For this report I calculated the mean nearest-neighbour distance and density of states near the Fermi level of 8 sheets that contain bromine, using PBEsol in VASP 6.6.1, and the results are gathered in the table below.

```
crystal	mean nearest-neighbour distance (Å)	DOS within 0.2 eV of the Fermi level (states/eV per atom)
HfPbPBr	2.633	0.4
TiBrO	2.188	0.5
NbAsBr	2.592	1.0
TiPbPBr	2.535	0.8
CdCuAsBr	2.496	0.2
ZrPbPBr	2.655	0.4
MgCuBr3Cl	2.471	0.4
CrCoS2Br2	2.321	0.2
```

For these crystals, the density of states near the Fermi level and the mean nearest-neighbour distance seem to vary independently of each other.